### Crystals of space group Cmme: computed lattice parameter c and effective hole mass

We calculate the lattice parameter c and effective hole mass of 7 crystals of space group Cmme with PBE, using VASP 6.6.1, and collect the results in the table below.

| crystal | c (Å) | hole mass (mₑ) |
|---|---|---|
| Mg2ZnSiO5 | 4.6255 | 1.701 |
| NaAuSe | 4.9311 | 0.999 |
| LiCuO | 4.4148 | 0.855 |
| AgAuSe | 5.4504 | 0.654 |
| Mg3AsP | 6.1154 | 0.475 |
| Y2ScInN4 | 6.7564 | 0.385 |
| YSc2AlN4 | 6.4736 | 0.365 |

The effective hole mass and the lattice parameter c tend to run in opposite directions: where the effective hole mass is larger, the lattice parameter c is usually smaller. A case that does not fit is the comparison of Mg2ZnSiO5 (effective hole mass 1.701 mₑ, lattice parameter c 4.6255 Å) with LiCuO (effective hole mass 0.855 mₑ, lattice parameter c 4.4148 Å), where the larger effective hole mass is accompanied by a larger lattice parameter c. Mg2ZnSiO5 gives the largest effective hole mass, 1.701 mₑ. At the other end, YSc2AlN4 gives 0.365 mₑ.